**Formation energy, density, Young's modulus and mean nearest-neighbour distance for crystals of space group C2**

Below are formation energy, density, Young's modulus and mean nearest-neighbour distance of 12 crystals of space group C2. All values were calculated with SevenNet-0 in SevenNet 0.13.0.

| crystal | formation energy (eV/atom) | density (g/cm³) | Young's modulus (GPa) | mean nearest-neighbour distance (Å) |
|---|---|---|---|---|
| Al8Cu3Rh | -0.3527 | 4.684 | 17.33 | 2.517 |
| SiGeSn2O8 | -1.8051 | 3.654 | 30.65 | 1.746 |
| TiGe2O6 | -2.1318 | 3.261 | 39.39 | 1.763 |
| FePdSnPb3 | 0.0176 | 10.884 | 43.01 | 2.900 |
| SnC2O6 | -1.1053 | 4.228 | 68.36 | 1.448 |
| ZrHf5C2 | -0.5255 | 11.062 | 77.13 | 2.271 |
| MgZn3Cd2O6 | -1.4993 | 5.420 | 87.41 | 2.040 |
| Sc5Zr3Si8 | -0.8731 | 4.176 | 105.90 | 2.599 |
| Hf2Si3Ge | -0.5221 | 8.628 | 133.16 | 2.643 |
| TiNbSi2Ge2 | -0.4878 | 6.115 | 152.61 | 2.618 |
| CoNiCuRh | 0.0966 | 9.748 | 163.72 | 2.495 |
| ScAlSi2O7 | -3.0336 | 3.382 | 195.13 | 1.705 |

Here the Young's modulus says little about the density. ScAlSi2O7 has the highest Young's modulus in the table, 195.13 GPa, and Al8Cu3Rh the lowest, 17.33 GPa. Among the 3 crystals that contain tin, the mean Young's modulus is 47.34 GPa. Among the others it is 107.98 GPa.